# Crystals that contain silicon: elastic constant C12, minimum optical phonon frequency and basal-plane Drude plasma energy

This section reports calculated elastic constant C12, minimum optical phonon frequency and basal-plane Drude plasma energy for 8 crystals that contain silicon. All values come from PBEsol calculations carried out in the unnamed code.

| crystal | C12 (GPa) | min. optical phonon at Γ (cm⁻¹) | basal-plane Drude plasma energy (eV) |
|---|---|---|---|
| WSiAs (P4/nmm) | 163.3 | 115.04 | 4.6 |
| ZrPtRuSi2 (I-4m2) | 153.4 | 110.02 | 4.3 |
| NbWSi4 (P4/mmm) | 147.2 | 165.31 | 4.3 |
| VMoSiC (P3m1) | 197.7 | 210.13 | 3.8 |
| LaZnSi (P6_3/mmc) | 44.9 | 102.37 | 3.8 |
| W2SiGe (P-6m2) | 139.8 | 145.10 | 3.3 |
| LiLaSi (P6_3/mmc) | 27.8 | -95.76 | 2.0 |
| SrMgSi (P-6m2) | 31.3 | 95.23 | 1.8 |

The elastic constant C12 and the basal-plane Drude plasma energy broadly rise together: entries whose elastic constant C12 is higher mostly have a basal-plane Drude plasma energy that is higher too. VMoSiC and ZrPtRuSi2 illustrate an exception: the elastic constant C12 of VMoSiC (197.7 GPa) is higher than that of ZrPtRuSi2 (153.4 GPa), but the basal-plane Drude plasma energy of VMoSiC (3.8 eV) is lower than that of ZrPtRuSi2 (4.3 eV). If the table is divided according to whether the crystals contain tungsten, the 3 that do have a mean basal-plane Drude plasma energy of 4.1 eV and the rest 3.1 eV. Where the table shows a negative frequency, the mode is in fact imaginary. This means the structure in question is not stable in its present form.